The table below gives the Poisson's ratio and transverse speed of sound of 10 crystals that contain oxygen, calculated with SevenNet-0+D3(BJ) in SevenNet. The mean atomic mass follows from the formula alone and was not calculated.

| crystal | Poisson's ratio | transverse speed of sound (km/s) | mean atomic mass (u) |
|---|---|---|---|
| SnSiO4 (Pmmm) | 0.291 | 4.381 | 35.1 |
| Li4Si3GeO10 (P1) | 0.264 | 3.896 | 19.1 |
| Hf2TiSnO8 (Immm) | 0.308 | 3.423 | 54.3 |
| ScInSiGeO7 (P1) | 0.333 | 3.385 | 33.9 |
| AlInO3 (Cm) | 0.275 | 3.123 | 38.0 |
| LaNdO3 (P3m1) | 0.364 | 2.249 | 66.2 |
| NaScTi2O6 (Fm-3m) | 0.297 | 4.955 | 26.0 |
| Al2GaInO6 (Cm) | 0.325 | 3.447 | 33.5 |
| Y2InCu3O6 (C2/m) | 0.428 | 1.829 | 48.3 |
| Zr3HfO8 (C2/c) | 0.348 | 2.795 | 48.3 |

Crystals with a higher transverse speed of sound tend, on the whole, to have a lower Poisson's ratio. This does not hold for Al2GaInO6 and AlInO3. The transverse speed of sound of Al2GaInO6 is higher, at 3.447 km/s against 3.123 km/s, but its Poisson's ratio is higher, at 0.325 against 0.275. Likewise, NaScTi2O6 has a higher transverse speed of sound than Li4Si3GeO10, at 4.955 km/s against 3.896 km/s, but a higher Poisson's ratio, at 0.297 against 0.264. The highest Poisson's ratio belongs to Y2InCu3O6 (0.428), and the lowest Poisson's ratio to Li4Si3GeO10 (0.264).